# Computed values of effective hole mass and band gap for crystals that contain hafnium

For each of 16 crystals that contain hafnium, we calculated the effective hole mass and band gap with HSE06, using VASP 6.6.1, and the results are collected in the table below. Not every crystal in this list is necessarily one that can be made. Calculations of this kind cannot settle that question, and some of the crystals exist only on paper.

| crystal | hole mass (mₑ) | band gap (eV) |
|---|---|---|
| HfIrAs (half-Heusler) | 0.15 | 0.38 |
| HfIrSb (half-Heusler) | 0.30 | 1.85 |
| HfSe2 (P4_2/nmc) | 0.31 | 0.81 |
| HfS2 (Pca2_1) | 0.37 | 1.95 |
| HfS2 (P4_2/nmc) | 0.42 | 1.47 |
| HfZnN2 (R-3m) | 0.56 | 2.63 |
| HfCd2Cu4SnS8 (Amm2) | 0.59 | 1.70 |
| CaHfN2 (P4/nmm) | 0.62 | 2.86 |
| HfSiS4 (I4_1/amd) | 0.91 | 2.68 |
| Zr2HfSiC4 (P3m1) | 1.08 | 1.39 |
| Hf2CN4 (P-3m1) | 1.30 | 3.51 |
| HfO2 (Pca2_1) | 1.82 | 6.01 |
| SrHfO3 (I4/mcm) | 2.01 | 5.65 |
| HfSiO4 (I4_1/amd) | 2.28 | 7.24 |
| HfO2 (P2_1/c) | 2.42 | 5.65 |
| Hf2SiGeO8 (I-4m2) | 2.66 | 6.97 |

The effective hole mass ranges from 0.15 mₑ for HfIrAs up to 2.66 mₑ for Hf2SiGeO8. As a rule, though not without exceptions, the crystals whose effective hole mass is larger also have a larger band gap. One exception is worth pointing out: Zr2HfSiC4 has a larger effective hole mass than HfS2 (Pca2_1) (1.08 mₑ against 0.37 mₑ), but its band gap is smaller, 1.39 eV compared with 1.95 eV. Taking the mean effective hole mass of the 5 crystals that contain oxygen gives 2.24 mₑ, and the same mean for all the others gives 0.60 mₑ.